Crystals that contain rubidium: calculated band gap and volume per atom

Calculations with PBE in the unnamed plane-wave code were carried out for 8 crystals that contain rubidium, and the resulting band gap and volume per atom are collected below.

| crystal | structure | band gap (eV) | volume per atom (Å³) |
|---|---|---|---|
| Rb2BrF | P4/mbm | 3.587 | 32.35 |
| Rb2HfI2Cl4 | I4/mmm | 3.131 | 37.28 |
| RbTl5BrCl5 | Pmmm | 2.621 | 36.02 |
| Rb5NaSe3 | P-62m | 1.085 | 42.67 |
| Rb2P3 | Fmmm | 0.751 | 33.13 |
| Rb2IrF6 | P-3m1 | 0.000 | 17.72 |
| RbZn4As3 | P4/mmm | 0.000 | 23.30 |
| RbLuAg8Sb4 | C2/m | 0.000 | 23.41 |

The band gap and the volume per atom tend to rise together, with a larger band gap usually accompanied by a larger volume per atom. The tendency does not hold for Rb2BrF compared with Rb5NaSe3. With band gap values of 3.587 eV and 1.085 eV, their volumes per atom are 32.35 Å³ and 42.67 Å³, so the volume per atom of Rb2BrF is smaller.